Using VASP 6.6.1 with PBE, we calculated the change in volume per atom and distance to the site's neighbours of 7 gallium-doped crystals, and the results are collected in the table.

```
crystal     crystal structure                      defect  change in volume (%)  mean distance to neighbours (Å)
Mn3Ge                P6_3/mmc  Ga-doped, cell of 24 atoms                 0.192                             2.59
Si2GeSn                  P3m1  Ga-doped, cell of 36 atoms                 0.057                             2.54
Si4GeC3                 I-42m  Ga-doped, cell of 32 atoms                 0.802                             2.08
Mg2ZnCdO4                 R3m  Ga-doped, cell of 32 atoms                 0.762                             2.08
ZrSi2Ge3N8               Imm2  Ga-doped, cell of 28 atoms                 0.497                             2.07
Si3Ge3N8                   Pm  Ga-doped, cell of 28 atoms                 0.959                             1.89
ZrHfSi2O8               I-4m2  Ga-doped, cell of 36 atoms                 2.025                             1.81
```

Values of distance to the site's neighbours range from 1.81 Å for Ga-doped ZrHfSi2O8 up to 2.59 Å for Ga-doped Mn3Ge. As a rule, though not always, the entries with a larger change in volume per atom show a smaller distance to the site's neighbours. Ga-doped Si4GeC3 and Ga-doped ZrSi2Ge3N8 run against this tendency: Ga-doped Si4GeC3 has the larger change in volume per atom of the two (0.802 % against 0.497 %), yet its distance to the site's neighbours is larger (2.08 Å against 2.07 Å).